**Crystals of space group Cmmm: band gaps**

We calculated the band gaps of 14 crystals of space group Cmmm. The method was PBE+D3(BJ), and the program was CP2K. The atomic positions and cell shapes were taken from a prior PBEsol relaxation. The mean atomic mass is given for reference. It is obtained from the formula, not from the calculations.

```
crystal    mean atomic mass (u)  band gap (eV)
MgCd3Se4                  84.68            0.0
Al3Ga                     37.67            0.0
CaZn4Cu                   60.86            0.0
MgCd3Te4                 108.99            0.0
Al3In                     48.94            0.0
MgCd3S4                   61.22            0.2
GeSn3O8                   46.40            0.7
GeSnO4                    42.56            0.8
SiSn3O8                   42.68            1.2
La4MgZnO8                 55.24            1.4
SnSiO4                    35.13            2.1
Mg3CdH8                   16.12            2.2
Mg5ZnO6                   23.57            2.7
Mg3CdF8                   28.11            4.9
```

There is an inverse tendency between mean atomic mass and band gap. Crystals with a higher mean atomic mass mostly show a smaller band gap. La4MgZnO8 and Al3Ga run against this trend. La4MgZnO8 has the higher mean atomic mass (55.24 u against 37.67 u). Yet its band gap is larger, at 1.4 eV against 0.0 eV.